The table lists the calculated longitudinal speed of sound, shear modulus, Debye temperature and band gap of 11 crystals that contain oxygen. All values were obtained with LDA in the unnamed plane-wave code.

```json
[
  {"crystal": "TcO3", "structure": "ReO3 type", "longitudinal speed of sound (km/s)": 9.37, "shear modulus (GPa)": 128.48, "elastic Debye temperature (K)": 738, "band gap (eV)": 0.0},
  {"crystal": "MgGeO3", "structure": "R-3", "longitudinal speed of sound (km/s)": 8.10, "shear modulus (GPa)": 106.79, "elastic Debye temperature (K)": 717, "band gap (eV)": 4.2},
  {"crystal": "ReMoO6", "structure": "P4/mnc", "longitudinal speed of sound (km/s)": 6.76, "shear modulus (GPa)": 121.94, "elastic Debye temperature (K)": 623, "band gap (eV)": 0.0},
  {"crystal": "AlGa2InO6", "structure": "R3", "longitudinal speed of sound (km/s)": 7.40, "shear modulus (GPa)": 100.29, "elastic Debye temperature (K)": 615, "band gap (eV)": 2.9},
  {"crystal": "OsO3", "structure": "ReO3 type", "longitudinal speed of sound (km/s)": 7.55, "shear modulus (GPa)": 130.69, "elastic Debye temperature (K)": 583, "band gap (eV)": 0.0},
  {"crystal": "TiRuPb2O6", "structure": "P4/mmm", "longitudinal speed of sound (km/s)": 5.98, "shear modulus (GPa)": 90.02, "elastic Debye temperature (K)": 455, "band gap (eV)": 0.0},
  {"crystal": "PbZrO3", "structure": "cubic perovskite", "longitudinal speed of sound (km/s)": 5.98, "shear modulus (GPa)": 86.09, "elastic Debye temperature (K)": 446, "band gap (eV)": 2.4},
  {"crystal": "ZnO", "structure": "wurtzite", "longitudinal speed of sound (km/s)": 6.04, "shear modulus (GPa)": 42.46, "elastic Debye temperature (K)": 399, "band gap (eV)": 0.8},
  {"crystal": "LuTaO4", "structure": "Pc", "longitudinal speed of sound (km/s)": 5.20, "shear modulus (GPa)": 73.64, "elastic Debye temperature (K)": 399, "band gap (eV)": 3.6},
  {"crystal": "HfWO4", "structure": "Cmmm", "longitudinal speed of sound (km/s)": 5.97, "shear modulus (GPa)": 72.89, "elastic Debye temperature (K)": 397, "band gap (eV)": 0.0},
  {"crystal": "HfTi2Pb3O9", "structure": "Cm", "longitudinal speed of sound (km/s)": 4.50, "shear modulus (GPa)": 43.90, "elastic Debye temperature (K)": 315, "band gap (eV)": 2.1}
]
```

With 130.69 GPa, OsO3 has the highest shear modulus of all crystals in the table, whereas the shear modulus of ZnO is lowest, at 42.46 GPa. The shear moduli and Debye temperatures in the table are broadly correlated: crystals with a higher shear modulus mostly show a higher Debye temperature. An exception to this trend is OsO3: its shear modulus is higher than that of MgGeO3 (130.69 GPa vs 106.79 GPa), yet its Debye temperature is lower (583 K vs 717 K).